### Results for crystals of two elements: volume per atom, density, c-axis product of resistivity and mean free path and density of states near the Fermi level

The values below were calculated, not measured. They cover volume per atom, density, c-axis product of resistivity and mean free path and density of states near the Fermi level for 8 crystals of two elements and were obtained with BEEF-vdW in VASP 6.6.1.

| crystal | volume per atom (Å³) | density (g/cm³) | c-axis product of resistivity and mean free path (×10⁻¹⁶ Ω m²) | DOS within 0.2 eV of the Fermi level (states/eV per atom) |
|---|---|---|---|---|
| Cu2Ir (CdI2 type) | 13.3 | 13.29 | 9.5 | 0.7 |
| Hf2N (CdI2 type) | 15.6 | 13.14 | 10.0 | 0.8 |
| Cu2Rh (CdI2 type) | 13.2 | 9.68 | 8.7 | 0.9 |
| Ta2Ru (I4/mmm) | 16.8 | 15.24 | 11.6 | 0.9 |
| Zr2N (CdI2 type) | 16.5 | 6.61 | 8.9 | 1.0 |
| Ti2N (CdI2 type) | 12.5 | 4.87 | 7.3 | 1.1 |
| CuPt2 (I4/mmm) | 14.8 | 17.03 | 8.2 | 1.3 |
| RuMo2 (I4/mmm) | 15.5 | 10.49 | 6.4 | 1.3 |

- At the top of the range in c-axis product of resistivity and mean free path stood Ta2Ru with 11.6 ×10⁻¹⁶ Ω m², and at the bottom RuMo2 with 6.4 ×10⁻¹⁶ Ω m².
- A tendency showed between c-axis product of resistivity and mean free path and density of states near the Fermi level: as one rose, the other mostly fell.
- Against this tendency, Ta2Ru had a larger c-axis product of resistivity and mean free path than Cu2Ir (11.6 ×10⁻¹⁶ Ω m² and 9.5 ×10⁻¹⁶ Ω m²) but a higher density of states near the Fermi level (0.9 states/eV per atom and 0.7 states/eV per atom).
- Going down the group in Ti2N 7.3 ×10⁻¹⁶ Ω m², Zr2N 8.9 ×10⁻¹⁶ Ω m², Hf2N 10.0 ×10⁻¹⁶ Ω m², the c-axis product of resistivity and mean free path increased at every step.